We calculated the maximum shift of a host atom, outward shift of the neighbours and defect formation energy of 11 point defects in crystals that contain tellurium using PBE+D3(BJ) as implemented in GPAW. The table below collects the values.

| crystal | crystal structure | defect | max. shift of a host atom (Å) | mean outward shift of neighbours (Å) | defect formation energy (eV) |
|---|---|---|---|---|---|
| Hf2TeSeS2 | P3m1 | Se-on-Te antisite (site 1 of 2), cell of 36 atoms | 0.05 | -0.1 | -0.78 |
| ZrTeSe | P3m1 | Zr vacancy, cell of 26 atoms | 0.09 | -0.1 | 5.14 |
| Ga4Te2SeS | P3m1 | Se vacancy (site 1 of 2), cell of 47 atoms | 0.40 | -0.4 | 3.08 |
| Ga4TeSeS2 | P3m1 | Se vacancy, cell of 31 atoms | 0.20 | -0.2 | 2.90 |
| Sn2TeS3 | P3m1 | S vacancy (site 3 of 3), cell of 23 atoms | 0.70 | 0.0 | 1.81 |
| Sb2Te3 | R-3m | Sb vacancy, cell of 34 atoms | 0.15 | -0.1 | 1.61 |
| WMoTeS3 | P3m1 | Te-on-Mo antisite, cell of 24 atoms | 0.29 | 0.2 | 4.55 |
| W4Te3S5 | Pm | S-on-W antisite (site 2 of 4), cell of 24 atoms | 0.10 | 0.0 | 4.84 |
| Ga4TeSe3 | P3m1 | Ga-on-Te antisite, cell of 32 atoms | 0.21 | -0.2 | 2.14 |
| Ga8Te3Se3S2 | Pm | S vacancy (site 1 of 2), cell of 31 atoms | 0.77 | 0.4 | 3.15 |
| Ga2TeSe | R3m | Se vacancy, cell of 27 atoms | 0.31 | -0.3 | 3.17 |

The outward shift of the neighbours ranged from -0.4 Å for the Se vacancy in Ga4Te2SeS to 0.4 Å for the S vacancy in Ga8Te3Se3S2. In this table, the defect formation energy and the outward shift of the neighbours showed no clear relation to each other. The S vacancy in Ga8Te3Se3S2 and the Se vacancy in Ga2TeSe matched closely in defect formation energy, with 3.15 eV and 3.17 eV, while their outward shifts of the neighbours of 0.4 Å and -0.3 Å were clearly apart. The energies given were for neutral defects, measured against the pure elements as the source and sink of atoms.